This table holds calculated density of states near the Fermi level and work function for 9 films with (100) faces that contain gold. I ran the calculations in VASP at the r2SCAN level. I had relaxed the crystal structures with PBEsol before these calculations.

| crystal | crystal structure | film | DOS within 0.2 eV of the Fermi level (states/eV per atom) | work function (eV) |
|---|---|---|---|---|
| InAu2Sb(100) | Pmmn | 6.5 Å | 0.3 | 4.62 |
| BeAuSb(100) | P6_3mc | 6.5 Å | 0.2 | 4.56 |
| In2Ni3Au(100) | I4mm | 7.8 Å | 0.7 | 4.50 |
| YCuAuSi2(100) | – | 8 Å, Au at the surface | 0.4 | 4.40 |
| ScAu2(100) | I4/mmm | 3.5 Å | 0.7 | 4.29 |
| InAu3BiSb(100) | P2_1/m | 14.8 Å | 0.4 | 4.20 |
| NdAu2Si2(100) | I4/mmm | 4.3 Å | 0.8 | 4.18 |
| Y3Au2(100) | – | 8 Å, Au at the surface | 1.1 | 3.46 |
| Y3AuPt(100) | – | 8 Å, Pt at the surface | 1.0 | 3.41 |

In most pairs of crystals, the one with the larger work function has the lower density of states near the Fermi level. One deviation concerns In2Ni3Au(100) and InAu3BiSb(100): with 4.50 eV against 4.20 eV, In2Ni3Au(100) has the larger work function, yet its density of states near the Fermi level, 0.7 states/eV per atom, is higher than the 0.4 states/eV per atom of InAu3BiSb(100). A similar work function does not mean a similar density of states near the Fermi level here: InAu3BiSb(100) (4.20 eV) and NdAu2Si2(100) (4.18 eV) have a density of states near the Fermi level of 0.4 states/eV per atom and 0.8 states/eV per atom.